## Computed ionisation energy, electron affinity and band gap for films with (110) faces

For 14 films with (110) faces, the ionisation energy, electron affinity and band gap were calculated with HSE06 in VASP and are given below. Before these calculations, all structures were relaxed with r2SCAN.

```
crystal         crystal structure    film  ionisation energy (eV)  electron affinity (eV)  band gap (eV)
NbN(110)                   I4_1md   7.1 Å                   2.965                    2.42          0.544
YN(110)                 rock salt   8.6 Å                   3.032                    2.29          0.740
TlCuSe2(110)                I-42d   4.1 Å                   5.391                    4.47          0.923
SnSe(110)               rock salt  12.6 Å                   4.738                    3.74          0.994
GaInS3(110)                  C2/m  11.0 Å                   6.173                    5.08          1.092
PbO2(110)                  rutile   7.1 Å                   8.741                    7.40          1.339
HgCdTe2(110)               Pmc2_1  11.9 Å                   5.545                    4.12          1.423
ZnO(110)                rock salt   6.0 Å                   6.160                    4.61          1.547
InSb(110)             zinc blende   4.7 Å                   5.195                    3.49          1.708
HgS(110)              zinc blende   4.2 Å                   6.094                    4.02          2.075
CuI(110)              zinc blende   8.4 Å                   5.610                    2.56          3.047
Rb2NaCoF6(110)              Fm-3m   6.1 Å                   8.437                    4.46          3.977
NaI(110)                rock salt  11.3 Å                   6.297                    2.13          4.165
CuSi2N3(110)               Cmc2_1   4.7 Å                   6.435                    2.19          4.249
```

The highest ionisation energy belongs to PbO2(110) and the lowest ionisation energy to NbN(110). Across the table, band gap and ionisation energy largely rise together. Compare CuI(110) and PbO2(110): band gap 3.047 eV and 1.339 eV, ionisation energy 5.610 eV and 8.741 eV. Despite the larger band gap, CuI(110) has the lower ionisation energy. Likewise, InSb(110) has a larger band gap than GaInS3(110) (1.708 eV vs. 1.092 eV) but the lower ionisation energy of the two (5.195 eV vs. 6.173 eV). The mean ionisation energy is 4.144 eV for the 3 crystals that contain nitrogen and 6.216 eV for all others.